For each of 6 sheets that contain tellurium, the table gives ionisation energy, minimum direct gap and electron affinity. The values come from calculations with optB86b-vdW, carried out in VASP 6.6.1. Lattice parameters and atomic positions come from an earlier relaxation with r2SCAN+D3(BJ).

| crystal | form | ionisation energy (eV) | minimum direct gap (eV) | electron affinity (eV) |
|---|---|---|---|---|
| As2Te3 | 2 layers | 4.865 | 0.6 | 4.354 |
| BiSbTe3 | single layer | 5.283 | 1.0 | 4.517 |
| TiGeTe6 | single layer | 4.914 | 0.4 | 4.538 |
| Sn4TeSe4S3 | 2 layers | 6.027 | 0.6 | 5.440 |
| GaTe | single layer | 5.439 | 1.9 | 3.921 |
| AsPTe3 | single layer | 4.652 | 0.7 | 4.237 |

The largest minimum direct gap in the table belongs to GaTe (1.9 eV), the smallest minimum direct gap to TiGeTe6 (0.4 eV). Where the electron affinity is larger, the minimum direct gap is mostly smaller. An exception is BiSbTe3: its electron affinity is larger than that of As2Te3 (4.517 eV against 4.354 eV), but its minimum direct gap is larger (1.0 eV against 0.6 eV).